# Table: electron affinity, band gap and ionisation energy for films with (010) faces

Each row of the table is one of 9 films with (010) faces. The electron affinity, band gap and ionisation energy are given for each. The calculations used AM05 and were run in SIESTA 5.4.2. The structures used here were not relaxed with the same method. They had been relaxed with PBEsol first.

```
crystal          crystal structure              film  electron affinity (eV)  band gap (eV)  ionisation energy (eV)
CdHg2Te3(010)                 Imm2            20.7 Å                    4.31          0.574                    4.88
Ge2PNO(010)                     Cc             6.2 Å                    4.11          1.319                    5.43
SiGeAs2O(010)                   Cc             6.3 Å                    4.05          0.934                    4.98
TaNbO5(010)                     Cm             3.8 Å                    3.79          2.643                    6.44
SiGe(010)                     C2/c  11.8 Å, H-capped                    3.35          0.991                    4.34
YTaO4(010)                    P2/c            10.8 Å                    3.30          4.074                    7.37
SrCaCd4Sb4(010)               C2/m             9.4 Å                    2.95          0.870                    3.82
SiSn(010)                       Cm   4.2 Å, H-capped                    2.91          1.889                    4.79
MgSiN2(010)                 Pna2_1            12.9 Å                    2.16          3.152                    5.31
```

The ionisation energy and the band gap tend to rise together in this table. A crystal with a higher ionisation energy will most often have a larger band gap. A few may break the pattern. The trend does not hold for every pair. Compare CdHg2Te3(010) with SiGe(010). The ionisation energy of CdHg2Te3(010) is 4.88 eV, that of SiGe(010) is 4.34 eV. But the band gap of CdHg2Te3(010) is smaller, at 0.574 eV against 0.991 eV. Now group the crystals. Take the 3 that contain germanium. Their band gap averages 1.081 eV. For the rest, the average is 2.200 eV. Start with the extremes. YTaO4(010) has the largest band gap in the table, at 4.074 eV. CdHg2Te3(010) has the smallest, at 0.574 eV.